### Computed maximum shift of a host atom, gap between filled and empty levels and maximum atomic spin moment for point defects in crystals that contain nitrogen

Listed here are maximum shift of a host atom, gap between filled and empty levels and maximum atomic spin moment for 9 point defects in crystals that contain nitrogen. The values were obtained from calculations with PBEsol in the unnamed plane-wave code.

```
crystal     crystal structure                                      defect  max. shift of a host atom (Å)  gap between filled and empty levels (eV)  max. spin moment of an atom (μB)
NiCN2                    Cmcm          C-on-Ni antisite, cell of 32 atoms                          0.799                                      0.09                              1.21
Ga3AsN2                Cmc2_1  Ga vacancy (3-fold site), cell of 35 atoms                          0.702                                      0.11                              0.26
YSc3AlN5                   Cm  Sc vacancy (site 3 of 3), cell of 49 atoms                          0.227                                      0.00                              0.16
Ge2SiN4                    Pm   N vacancy (site 2 of 8), cell of 41 atoms                          0.226                                      0.41                              0.10
AlN               zinc blende                Al vacancy, cell of 53 atoms                          0.215                                      0.04                              0.43
ScAl3Ga2N6                 Cm   N vacancy (site 3 of 6), cell of 35 atoms                          0.153                                      0.00                              0.12
Mg3ZnSi4N8                 P1   N vacancy (site 2 of 8), cell of 31 atoms                          0.139                                      0.07                              0.07
Al2GaN3                Cmc2_1   N vacancy (site 2 of 3), cell of 47 atoms                          0.129                                      0.23                              0.06
Si3N4                   I-43d                 N vacancy, cell of 55 atoms                          0.100                                      0.00                              0.05
```

The C-on-Ni antisite in NiCN2 shows the largest maximum atomic spin moment of the table and the N vacancy in Si3N4 the smallest. Crystals with a larger maximum shift of a host atom mostly have a larger maximum atomic spin moment as well. Not all crystals follow this pattern. For the Sc vacancy in YSc3AlN5, the maximum shift of a host atom is 0.227 Å and thus larger than the 0.215 Å of the Al vacancy in AlN, while the maximum atomic spin moment of the Sc vacancy in YSc3AlN5 (0.16 μB) is smaller than that of the Al vacancy in AlN (0.43 μB).